# Calculated density and electronic permittivity for crystals that contain oxygen

The table lists density and electronic permittivity for 10 crystals that contain oxygen, all calculated with r2SCAN in the unnamed code.

```json
[
  {"crystal": "AgBiO2", "structure": "P6_3/mmc", "density (g/cm³)": 7.9, "electronic relative permittivity": 6.0},
  {"crystal": "Lu2SO2", "structure": "Ima2", "density (g/cm³)": 8.4, "electronic relative permittivity": 4.9},
  {"crystal": "ScAlSb2O6", "structure": "R3m", "density (g/cm³)": 5.2, "electronic relative permittivity": 4.5},
  {"crystal": "LaInO3", "structure": "R-3c", "density (g/cm³)": 7.1, "electronic relative permittivity": 4.5},
  {"crystal": "ZnAlNO", "structure": "Pmc2_1", "density (g/cm³)": 4.6, "electronic relative permittivity": 4.2},
  {"crystal": "ZrO2", "structure": "I4_1/amd", "density (g/cm³)": 4.8, "electronic relative permittivity": 4.1},
  {"crystal": "MgSc2HfO6", "structure": "R3", "density (g/cm³)": 5.6, "electronic relative permittivity": 4.1},
  {"crystal": "HfGeO4", "structure": "C2/m", "density (g/cm³)": 6.8, "electronic relative permittivity": 3.7},
  {"crystal": "CaMgSi2O6", "structure": "C2/c", "density (g/cm³)": 3.3, "electronic relative permittivity": 2.9},
  {"crystal": "Si3SnO8", "structure": "C2", "density (g/cm³)": 3.0, "electronic relative permittivity": 2.4}
]
```

The highest electronic permittivity in the table is that of AgBiO2 (6.0), the lowest that of Si3SnO8 (2.4). There is a general tendency here for a higher electronic permittivity to go with a higher density. Against the trend, ZnAlNO has a density of 4.6 g/cm³, lower than the 6.8 g/cm³ of HfGeO4, even though its electronic permittivity of 4.2 is higher than the 3.7 of HfGeO4.